In the table, 14 crystals of space group R3m are given with their minimum direct gaps, which were obtained from r2SCAN calculations in VASP. All structures had been relaxed beforehand, with PBE. The mean atomic mass is derived from the formula of each crystal rather than calculated.

```
crystal,mean atomic mass (u),minimum direct gap (eV)
SnPbTeSe,133,0.45
AlIn4As3P2,77,0.49
LuAgPF,83,0.92
Ti2Si3C5,24,0.98
AlBSbAs,59,1.32
ScTaPd2Ge2,97,1.37
Si4Ge,37,1.53
CdPbSe2,119,1.56
Si9Ge,33,1.67
CsLaNF,76,1.71
BaPbTeSe,138,1.97
Al2CS,25,2.18
SiSnC2,43,2.44
BaSnO2,72,2.62
```

The minimum direct gap of BaSnO2, 2.62 eV, is the largest value in the table. At the other end, 0.45 eV is obtained for SnPbTeSe. When the minimum direct gap and the mean atomic mass are compared across the table, no consistent relation is found. For Si4Ge and CdPbSe2, almost equal values of minimum direct gap are found, 1.53 eV and 1.56 eV, while the mean atomic mass differs clearly: 37 u against 119 u.